This table holds calculated density and mean nearest-neighbour distance for 10 crystals of space group I-4m2, obtained with PBEsol in VASP 6.6.1.

```
crystal      density (g/cm³)  mean nearest-neighbour distance (Å)
Cu4SiGeO8               5.34                                1.780
La2Ti3NiO10             5.75                                1.972
Hf4CN2                 13.50                                2.220
Lu2VAsS8                4.41                                2.259
Si4Sn                   3.40                                2.415
In5Sb2P3                5.24                                2.622
Ga4InSb5                5.59                                2.671
In2SnSe4                6.15                                2.717
In3Sb2As                5.65                                2.743
GeBiSbTe4               6.89                                2.990
```

For density, the extremes were Hf4CN2 at 13.50 g/cm³ and Si4Sn at 3.40 g/cm³. No clear relation between density and mean nearest-neighbour distance showed up in this table. La2Ti3NiO10 and In3Sb2As had nearly the same density, 5.75 g/cm³ and 5.65 g/cm³, but clearly different mean nearest-neighbour distance: 1.972 Å against 2.743 Å.